## Table of calculated minimum direct gaps: crystals of space group I-42m

For 11 crystals of space group I-42m, the minimum direct gaps were calculated with SCAN, using VASP 6.6.1. The results are given in the table below. The calculations were performed on crystal structures previously relaxed with r2SCAN. The mean atomic mass column follows from the chemical formula and does not depend on the calculations.

\begin{tabular}{lrr}
\hline
crystal & mean atomic mass (u) & minimum direct gap (eV) \\
\hline
CaHf2PbO6 & 70.03 & 3.8 \\
LaLuAl2O6 & 46.38 & 4.3 \\
CaLi2SiO4 & 18.25 & 6.7 \\
LuScAl2O6 & 36.99 & 3.5 \\
CaZr2PbO6 & 52.57 & 3.6 \\
KLaZr2O6 & 45.64 & 4.2 \\
KLaHf2O6 & 63.10 & 4.6 \\
CaTi2PbO6 & 43.90 & 2.3 \\
KLaSn2O6 & 51.14 & 2.3 \\
KLaTi2O6 & 36.97 & 2.3 \\
LuScIn2O6 & 54.56 & 2.2 \\
\hline
\end{tabular}

No consistent pattern links the mean atomic mass to the minimum direct gap here.